# Crystals that contain platinum and their mean nearest-neighbour distance, density and density of states near the Fermi level

In this section I turn to 9 crystals that contain platinum. Their mean nearest-neighbour distance, density and density of states near the Fermi level, as listed below, come from calculations with PBE that I carried out in VASP.

```
crystal,structure,mean nearest-neighbour distance (Å),density (g/cm³),DOS within 0.2 eV of the Fermi level (states/eV per atom)
V6PdPt,P4/mmm,2.63,9.061,1.29
Li2Pt,P6_3/mmc,2.51,8.425,0.14
PdPtGe,P-62m,2.54,13.176,0.24
Al4CuPtIr2,Pm,2.59,10.833,0.46
Nb6AuPt,Pm-3,2.65,11.168,1.23
ZnPt5As,P4/mmm,2.62,16.470,0.46
Mn3NiPdPt,Pmm2,2.64,10.155,0.48
NiPt,P2,2.62,15.621,1.56
Al5Cu4Pt,C2/m,2.49,6.671,0.24
```

I find that mean nearest-neighbour distance and density of states near the Fermi level tend to rise together: where the mean nearest-neighbour distance is larger, the density of states near the Fermi level is usually higher as well. A counterexample: Mn3NiPdPt (mean nearest-neighbour distance 2.64 Å, density of states near the Fermi level 0.48 states/eV per atom) and NiPt (mean nearest-neighbour distance 2.62 Å, density of states near the Fermi level 1.56 states/eV per atom). The mean nearest-neighbour distance of Mn3NiPdPt is larger, yet its density of states near the Fermi level is lower.